The band gap and formation energy of 8 crystals of space group Pm that contain bismuth follow. They were calculated with Quantum ESPRESSO 7.5, using PBE. Mean atomic mass comes from the chemical formula alone, not from the calculations.

```
crystal,mean atomic mass (u),band gap (eV),formation energy (eV/atom)
AlGa2BiN4,54,0.00,-0.194
Ga3BiN4,59,0.00,0.020
AlGa2BiP4,62,0.00,-0.200
Na2BiH2I,64,0.36,-0.370
CsK3Ag2BiSb,100,0.85,-0.366
Cs2K2Ag2BiSb,111,0.91,-0.359
Cs3KAg2BiSb,123,0.89,-0.367
Zn2PbBi,137,0.00,0.090
```

Split the table. The 3 crystals that contain potassium average 0.88 eV in band gap. The others average 0.07 eV. As a rule, the formation energy is lower where the band gap is larger. The rule is not strict. Compare Cs2K2Ag2BiSb and Na2BiH2I. The band gap of Cs2K2Ag2BiSb is larger: 0.91 eV against 0.36 eV. But its formation energy is higher: −0.359 eV/atom against −0.370 eV/atom. PBE usually gives band gaps below the measured ones.